Calculations with PET-MAD-S 1.6 in UPET 0.3.1 gave the volume per atom and density of 11 crystals that contain oxygen, which are collected in this table. No calculation was needed for the mean atomic mass, which followed from the formula.

| crystal | volume per atom (Å³) | mean atomic mass (u) | density (g/cm³) |
|---|---|---|---|
| TaVO5 (Pmm2) | 12.9 | 44.6 | 5.72 |
| K3VO4 (I-42m) | 20.1 | 29.0 | 2.40 |
| TiO2 (fluorite) | 9.2 | 26.6 | 4.80 |
| SrTaNb2O6 (Amm2) | 12.7 | 55.0 | 7.19 |
| KHf2InO6 (P4/mmm) | 13.6 | 60.7 | 7.44 |
| LiNbO3 (P2_1/c) | 12.0 | 29.6 | 4.11 |
| Sc2GaInO6 (P-3m1) | 12.2 | 37.0 | 5.06 |
| YScO3 (P-3m1) | 12.3 | 36.4 | 4.92 |
| TiHgO3 (R-3c) | 11.4 | 59.3 | 8.60 |
| Cs2CdSe2O6 (R-3m) | 18.7 | 57.5 | 5.10 |
| KYO2 (R-3m) | 16.1 | 40.0 | 4.12 |

The volume per atom ranged from 9.2 Å³ for TiO2 to 20.1 Å³ for K3VO4. The volumes per atom did not follow the mean atomic masses in any clear way. A mean volume per atom of 16.6 Å³ was found for the 3 crystals that contain potassium, compared with 12.7 Å³ for the remaining ones.